Below are 9 crystals of space group C2/m. For each one the table gives the bulk modulus, minimum optical phonon frequency, Young's modulus and mean nearest-neighbour distance, as calculated with PET-OMat-S in UPET 0.3.1.

| crystal | bulk modulus (GPa) | min. optical phonon at Γ (cm⁻¹) | Young's modulus (GPa) | mean nearest-neighbour distance (Å) |
|---|---|---|---|---|
| Ti3CN2 | 254.7 | 173.1 | 433.3 | 2.127 |
| TaNb4C5 | 290.2 | 107.5 | 405.9 | 2.230 |
| WSi3O8 | 268.8 | 171.0 | 392.0 | 1.821 |
| ZrHfTiN3 | 236.5 | 119.8 | 340.1 | 2.201 |
| Zr2HfVN4 | 237.8 | -83.2 | 324.3 | 2.211 |
| Cu3Ir | 181.8 | 93.0 | 154.1 | 2.590 |
| Zr2Si3Sb | 107.8 | 87.5 | 138.6 | 2.611 |
| ZnCu6 | 133.4 | 94.4 | 116.5 | 2.558 |
| AlCuAg | 102.8 | 44.9 | 100.8 | 2.609 |

For mean nearest-neighbour distance, the extremes are Zr2Si3Sb (2.611 Å), with the largest value, and WSi3O8 (1.821 Å), with the smallest value. A higher bulk modulus mostly comes with a smaller mean nearest-neighbour distance in this table, though not in every case. Exceptions exist. Take TaNb4C5: its bulk modulus, 290.2 GPa, is higher than that of Ti3CN2, 254.7 GPa. Yet its mean nearest-neighbour distance, 2.230 Å, is larger than that of Ti3CN2, 2.127 Å. When a phonon frequency in this table is negative, read it as imaginary. That is a sign the structure does not hold in this form.